### Calculated defect formation energy, outward shift of the neighbours and density of states near the Fermi level for point defects in crystals that contain nitrogen

Below you will find 12 point defects in crystals that contain nitrogen with their defect formation energy, outward shift of the neighbours and density of states near the Fermi level, all of them computed with r2SCAN in the unnamed plane-wave code.

| crystal | crystal structure | defect | defect formation energy (eV) | mean outward shift of neighbours (Å) | DOS within 0.4 eV of the Fermi level (states/eV per atom) |
|---|---|---|---|---|---|
| CrMo3N4 | P-6m2 | Mo vacancy (site 1 of 2), cell of 31 atoms | 1.4 | 0.04 | 0.50 |
| NbMoN2 | P-6m2 | N vacancy, cell of 47 atoms | 0.4 | -0.06 | 0.42 |
| ZrTiN2 | R-3m | Ti-on-Zr antisite, cell of 32 atoms | 0.1 | -0.06 | 0.38 |
| Nb3CN2 | Amm2 | N-on-C antisite, cell of 30 atoms | -2.2 | 0.00 | 0.36 |
| TaWN2 | Pmm2 | Ta-on-W antisite, cell of 32 atoms | -2.3 | 0.00 | 0.35 |
| W3Mo5N8 | Pm | Mo vacancy (site 4 of 5), cell of 31 atoms | 0.6 | 0.04 | 0.34 |
| Zr2Hf2NbN5 | R3m | N vacancy (next to 3 Nb and 3 Zr), cell of 39 atoms | 2.5 | -0.04 | 0.33 |
| ZrHfTiN3 | P3m1 | Ti vacancy, cell of 23 atoms | 2.9 | 0.10 | 0.28 |
| Zr2HfTi2N5 | Cm | Zr vacancy (site 2 of 2), cell of 29 atoms | 2.4 | 0.07 | 0.27 |
| HfTi2CN2 | I4/mmm | Ti vacancy, cell of 29 atoms | 3.6 | 0.13 | 0.27 |
| Zr2CN | P4/mmm | Zr vacancy (next to 2 C and 4 N), cell of 31 atoms | 4.9 | 0.12 | 0.19 |
| Zr5C3N2 | R-3m | Zr vacancy (site 2 of 3), cell of 39 atoms | 6.0 | 0.11 | 0.16 |

On the whole, the density of states near the Fermi level tends to be lower where the defect formation energy is higher. This does not hold for the Mo vacancy in CrMo3N4 and the Ta-on-W antisite in TaWN2. Although the Mo vacancy in CrMo3N4 has a higher defect formation energy, 1.4 eV against -2.3 eV, its density of states near the Fermi level of 0.50 states/eV per atom is higher than the 0.35 states/eV per atom of the Ta-on-W antisite in TaWN2. The same happens with the N vacancy in NbMoN2 and the N-on-C antisite in Nb3CN2. Although the N vacancy in NbMoN2 has a higher defect formation energy than the N-on-C antisite in Nb3CN2 (0.4 eV versus -2.2 eV), it has a density of states near the Fermi level of 0.42 states/eV per atom, which is higher than the 0.36 states/eV per atom found for the N-on-C antisite in Nb3CN2.